Results for elemental crystals: Debye temperature, shear modulus, elastic constant C44 and density

Below are the calculated Debye temperature, shear modulus, elastic constant C44 and density of 8 elemental crystals. The calculations used PET-OMAD-S as implemented in UPET 0.3.1.

```
crystal	structure	elastic Debye temperature (K)	shear modulus (GPa)	C44 (GPa)	density (g/cm³)
Tl	bcc	76.3	5.66	13.38	11.91
Y	hcp	224.0	21.50	21.27	4.71
Y	fcc	231.7	23.21	30.37	4.80
Ge	I4/mmm	274.5	28.49	28.57	4.98
Ge	diamond	317.9	39.38	49.06	5.29
Hf	hcp	216.8	45.24	41.09	13.65
Mn	fcc	462.8	79.55	145.66	8.80
W	bcc	329.4	118.91	126.57	19.44
```

There is a general tendency for a higher shear modulus to go with a higher elastic constant C44. The tendency does not hold for Ge (I4/mmm) and Y (fcc). Although the shear modulus of Ge (I4/mmm) is higher (28.49 GPa compared with 23.21 GPa), its elastic constant C44 of 28.57 GPa is lower than the 30.37 GPa of Y (fcc).